Band gap, mean nearest-neighbour distance, ionisation energy and electron affinity for a set of films with (001) faces that contain oxygen

The following 11 films with (001) faces that contain oxygen were calculated with r2SCAN, using the unnamed code. For each crystal the table shows the band gap, mean nearest-neighbour distance, ionisation energy and electron affinity.

| crystal | crystal structure | film | band gap (eV) | mean nearest-neighbour distance (Å) | ionisation energy (eV) | electron affinity (eV) |
|---|---|---|---|---|---|---|
| CO2(001) | P4_12_12 | 4.2 Å | 5.943 | 1.2861 | 9.4 | 3.469 |
| ZnSnO3(001) | C2/m | 17.6 Å | 1.976 | 1.9493 | 8.0 | 5.989 |
| AgIO4(001) | I4_1/a | 11.7 Å | 0.695 | 1.9041 | 7.4 | 6.686 |
| TiO2(001) | C2/m | 12.4 Å | 2.954 | 1.8509 | 7.2 | 4.263 |
| Ga2O3(001) | C2/m | 16.9 Å | 1.751 | 1.8470 | 7.1 | 5.313 |
| Ag2SeO4(001) | Fddd | 9.4 Å | 1.254 | 1.8631 | 6.6 | 5.325 |
| AuO(001) | C2/c | 5.1 Å | 0.301 | 1.9597 | 6.3 | 6.016 |
| HfO2(001) | rutile | 9.7 Å | 4.536 | 1.9707 | 6.3 | 1.734 |
| ZrO2(001) | Pnma | 4.8 Å | 3.869 | 2.0007 | 6.2 | 2.290 |
| LaYO3(001) | C2/m | 5.7 Å | 3.845 | 2.2704 | 5.1 | 1.302 |
| BaO2(001) | I4/mmm | 3.4 Å | 3.168 | 1.9326 | 4.5 | 1.283 |

The electron affinity and the band gap tend to move in opposite directions here: a larger electron affinity usually comes with a smaller band gap. CO2(001) and BaO2(001) go against this trend. CO2(001) has the larger electron affinity of the two (3.469 eV against 1.283 eV), yet its band gap (5.943 eV) is larger than that of BaO2(001) (3.168 eV).